Calculated formation energy, mean nearest-neighbour distance, electronic permittivity and band gap of crystals that contain caesium

We calculated the formation energy, mean nearest-neighbour distance, electronic permittivity and band gap of 11 crystals that contain caesium using PBEsol as implemented in VASP. The table below collects the values. It should be kept in mind that such calculations could not settle whether all of these crystals were makeable, as some existed only on paper.

```
crystal                 formation energy (eV/atom)  mean nearest-neighbour distance (Å)  electronic relative permittivity  band gap (eV)
Cs2SrV4O12 (P4/mmm)                          -2.56                                1.892                               3.3           2.58
CsAlMo2O8 (P-3m1)                            -2.36                                1.894                               3.0           3.95
CsHgAs3O6 (R3)                               -1.18                                1.912                               4.5           1.51
Cs2NbSbO6 (Fm-3m)                            -1.93                                2.209                               5.9           1.31
Cs2Pd3S4 (Fmmm)                              -0.81                                2.617                               6.5           1.29
Cs3As2Cl9 (P-3m1)                            -1.39                                2.686                               3.9           2.41
Cs2NaLaBr4Cl2 (I4/mmm)                       -2.05                                3.021                               3.0           4.38
CsNa3I4 (Pm-3m)                              -1.38                                3.451                               3.2           2.90
Cs3Br2Cl (P-3m1)                             -1.92                                3.603                               3.1           4.65
CsRbI2 (P-3m1)                               -1.65                                3.708                               2.9           3.78
Cs4I3Br (Im-3m)                              -1.74                                3.860                               3.4           3.85
```

Where the electronic permittivity was higher, the band gap was usually smaller. The tendency did not hold for Cs3Br2Cl and CsRbI2. Although Cs3Br2Cl had the higher electronic permittivity, 3.1 against 2.9, its band gap was larger (4.65 eV against 3.78 eV). At one end of the range was Cs2Pd3S4, with an electronic permittivity of 6.5. At the other was CsRbI2, with 2.9.